## Computed values for copper vacancies: density of states near the Fermi level and defect formation energy

The table below lists the calculated density of states near the Fermi level and defect formation energy of 6 copper vacancies, obtained with LDA in Quantum ESPRESSO.

```
crystal    crystal structure                                                defect  DOS within 0.4 eV of the Fermi level (states/eV per atom)  defect formation energy (eV)
Al2Cu3Ru3               R-3m  Cu vacancy (next to 2 Cu and 6 Ru), cell of 31 atoms                                                        0.7                           1.3
ZnCuO2                  P3m1                          Cu vacancy, cell of 35 atoms                                                        0.6                           1.6
Hf2Cu                 I4/mmm                          Cu vacancy, cell of 26 atoms                                                        0.6                           1.2
Cu7Pd                   Pmmm            Cu vacancy (site 1 of 4), cell of 31 atoms                                                        0.3                           1.4
BaCuP               P6_3/mmc                          Cu vacancy, cell of 23 atoms                                                        0.3                           0.9
Cu                       fcc                          Cu vacancy, cell of 26 atoms                                                        0.3                           1.3
```

No obvious connection between the defect formation energy and the density of states near the Fermi level emerges from these values. The defect formation energy spans from 0.9 eV for the Cu vacancy in BaCuP up to 1.6 eV for the Cu vacancy in ZnCuO2. All defects considered here are neutral. Their energies are for atoms exchanged with the pure elements.